**Overview of the calculated work function and net spin moment per atom of films that contain iron**

The work function and net spin moment per atom reported here for 8 films that contain iron are calculated values. They were obtained with GPAW, using PBE.

```
crystal	crystal structure	film	work function (eV)	net moment per atom (μB)
Li3Al2Fe3(110)	–	8 Å, Li at the surface	3.423	0.8
FeCo(11-20)	R-3m	8.9 Å	4.195	2.2
FeAu4(311)	–	12 Å, Fe at the surface	4.362	0.7
FeCoB2(010)	Pmc2_1	11.8 Å	4.590	0.4
Fe3Ge(111)	Cu3Au type	8.4 Å	4.621	1.7
FeCoNi(11-20)	P3m1	4.0 Å	4.760	1.8
Fe2NiPt(110)	Pmmm	8.6 Å	4.944	1.7
FeNi2Pt(110)	Pmmm	8.5 Å	5.089	1.2
```

With 2.2 μB, FeCo(11-20) has the largest net spin moment per atom of all crystals in the table, whereas the net spin moment per atom of FeCoB2(010) is smallest, at 0.4 μB. Within this set, the work functions and net spin moments per atom show no evident correlation. FeCoB2(010) and Fe3Ge(111) have nearly the same work function (4.590 eV and 4.621 eV), but their net spin moments per atom differ clearly (0.4 μB and 1.7 μB).